## Calculated minimum direct gaps in crystals that contain indium

Calculated minimum direct gaps are given here for 8 crystals that contain indium. The method is WC, and the program is ABINIT 10.8.3. Relaxation of the structures was done separately, with PBE. No calculation enters the mean atomic mass. It is fixed by the composition.

\begin{tabular}{lrrr}
\hline
crystal & structure & mean atomic mass (u) & minimum direct gap (eV) \\
\hline
AlGaIn2N4 & Cm & 47.8 & 0.7 \\
AlInAs2 & P3m1 & 72.9 & 0.3 \\
Ga3InB4O12 & R32 & 28.0 & 2.5 \\
Al3GaIn4N8 & Cm & 45.1 & 0.7 \\
YAl3In4N8 & Cm & 46.3 & 0.9 \\
MgZnIn4O8 & F-43m & 48.4 & 1.4 \\
AlIn3N4 & C2/m & 53.4 & 0.7 \\
Sc2GaInO6 & R3 & 37.0 & 3.2 \\
\hline
\end{tabular}

Crystals with a larger minimum direct gap mostly have a lower mean atomic mass. The rule has exceptions. One exception is MgZnIn4O8. Its minimum direct gap of 1.4 eV exceeds the 0.7 eV of Al3GaIn4N8. Its mean atomic mass, 48.4 u, is nevertheless higher than the 45.1 u of Al3GaIn4N8. The 3 crystals that contain oxygen have a mean minimum direct gap of 2.4 eV. For the others the mean is 0.7 eV.